We look at 14 crystals of space group P31m. The table gives their Debye temperature and lattice parameter c. The values were calculated in the unnamed plane-wave code with PBE.

| crystal | elastic Debye temperature (K) | c (Å) |
|---|---|---|
| Al5GaN6 | 842 | 5.0625 |
| Al5GaP6 | 508 | 6.3857 |
| Ga6P5N | 443 | 6.1938 |
| Al5GaAs3P3 | 424 | 6.5171 |
| Al5GaAs6 | 367 | 6.6482 |
| MgZn3Cd2O6 | 340 | 5.4737 |
| Al5GaSb6 | 274 | 7.2242 |
| Zn6Te2SeS3 | 272 | 6.6613 |
| Mg3Zn3TeSe3S2 | 259 | 6.7473 |
| Zn3Cd3TeSe3S2 | 220 | 6.9060 |
| Cd6TeSe2S3 | 190 | 7.0871 |
| Zn3Hg3TeSe3S2 | 189 | 6.9480 |
| Cd6Te2SeS3 | 183 | 7.1778 |
| Zn3Hg3Te2Se3S | 181 | 7.1136 |

Al5GaN6 has the highest Debye temperature in the table, 842 K. The lowest Debye temperature belongs to Zn3Hg3Te2Se3S, with 181 K. Sort the crystals by Debye temperature. The lattice parameter c then mostly falls. So a higher Debye temperature tends to mean a smaller lattice parameter c. Al5GaSb6 has a higher Debye temperature than Zn3Hg3TeSe3S2 (274 K against 189 K). Yet its lattice parameter c is larger: 7.2242 Å against 6.9480 Å.